Table entries give the density of states near the Fermi level, density and volume per atom for 9 crystals that contain aluminium. These values come from LDA calculations carried out in SIESTA 5.4.2. The mean atomic mass is not a calculated result. It follows directly from the chemical formula.

```
crystal        structure  DOS within 0.2 eV of the Fermi level (states/eV per atom)  mean atomic mass (u)  density (g/cm³)  volume per atom (Å³)
Al3NiCuRu           Amm2                                                       0.40                 50.71            6.850                12.292
BaAlAuH6           F-43m                                                       0.12                 40.81            5.481                12.365
Al4Ni2AgRu        P4/mmm                                                       0.46                 54.28            7.081                12.729
Al5CuRu4           P-6m2                                                       0.49                 60.27            7.456                13.424
Hf2AlSi2            Immm                                                       0.39                 88.03            9.134                16.002
Al2Pd       antifluorite                                                       0.38                 53.46            5.302                16.743
AlBAs2             P-3m1                                                       0.34                 46.91            4.426                17.600
SrAl4             I4/mmm                                                       0.26                 39.11            3.074                21.125
AlNi2AgTe4         I-42m                                                       0.64                 95.33            6.216                25.467
```

The density of states near the Fermi level ranges from 0.12 states/eV per atom for BaAlAuH6 to 0.64 states/eV per atom for AlNi2AgTe4. Where the density of states near the Fermi level is higher, the mean atomic mass is mostly higher too. The tendency does not hold for Al4Ni2AgRu and Hf2AlSi2: Al4Ni2AgRu has the higher density of states near the Fermi level, 0.46 states/eV per atom against 0.39 states/eV per atom, but a lower mean atomic mass, 54.28 u against 88.03 u.